Product of resistivity and mean free path and Drude plasma energy for a set of crystals of three elements

For 8 crystals of three elements, the product of resistivity and mean free path and Drude plasma energy were calculated with r2SCAN, using the unnamed plane-wave code, and are collected in the table below.

| crystal | structure | resistivity × mean free path (×10⁻¹⁶ Ω m²) | Drude plasma energy (eV) |
|---|---|---|---|
| Ti2GaC | R-3m | 15.9 | 4.03 |
| TiCu2Mo | P-6m2 | 8.0 | 5.26 |
| InCuSn | half-Heusler | 10.3 | 7.65 |
| TiWSi | P3m1 | 31.3 | 2.34 |
| Ta2CuRu | P4mm | 16.2 | 3.81 |
| WMoC2 | Imm2 | 21.2 | 3.65 |
| NiAuSn2 | P-3m1 | 10.5 | 6.44 |
| HfTaSi | P4/nmm | 16.5 | 4.38 |

Of the crystals in the table, TiWSi has the largest product of resistivity and mean free path (31.3 ×10⁻¹⁶ Ω m²) and TiCu2Mo has the smallest product of resistivity and mean free path (8.0 ×10⁻¹⁶ Ω m²). Crystals with a higher Drude plasma energy tend to have a smaller product of resistivity and mean free path, though not without exception. Compare InCuSn with TiCu2Mo: the Drude plasma energy is higher for InCuSn (7.65 eV) than for TiCu2Mo (5.26 eV), while the product of resistivity and mean free path of InCuSn (10.3 ×10⁻¹⁶ Ω m²) is larger than that of TiCu2Mo (8.0 ×10⁻¹⁶ Ω m²). This is an exception to the tendency. The 3 crystals that contain copper have a mean product of resistivity and mean free path of 11.5 ×10⁻¹⁶ Ω m². For the others, the mean is 19.1 ×10⁻¹⁶ Ω m².